## Bulk modulus, shear modulus, Poisson's ratio and Debye temperature of crystals with the rock-salt structure

Using UPET with PET-OMat-S, we computed the bulk modulus, shear modulus, Poisson's ratio and Debye temperature of 8 crystals with the rock-salt structure. The results are listed in the table.

| crystal | bulk modulus (GPa) | shear modulus (GPa) | Poisson's ratio | elastic Debye temperature (K) |
|---|---|---|---|---|
| TiN | 278 | 153 | 0.267 | 834.5 |
| SnC | 141 | 103 | 0.206 | 495.9 |
| TmN | 170 | 136 | 0.184 | 481.5 |
| YAs | 74 | 49 | 0.230 | 336.3 |
| PbS | 49 | 26 | 0.272 | 209.3 |
| InAs | 64 | 18 | 0.372 | 192.2 |
| PbSe | 43 | 22 | 0.275 | 179.8 |
| PbTe | 37 | 18 | 0.295 | 151.9 |

- When the crystals were compared, those with a higher shear modulus mostly had a lower Poisson's ratio.
- The trend was broken by TiN and SnC: although the shear modulus of TiN (153 GPa) was higher than that of SnC (103 GPa), its Poisson's ratio (0.267) was higher than that of SnC (0.206).
- The highest Poisson's ratio in the table was found for InAs, at 0.372, while the lowest Poisson's ratio was that of TmN, at 0.184.
- The series PbS 0.272, PbSe 0.275, PbTe 0.295 replaced one element by the member below it in the same group, and each replacement raised the Poisson's ratio.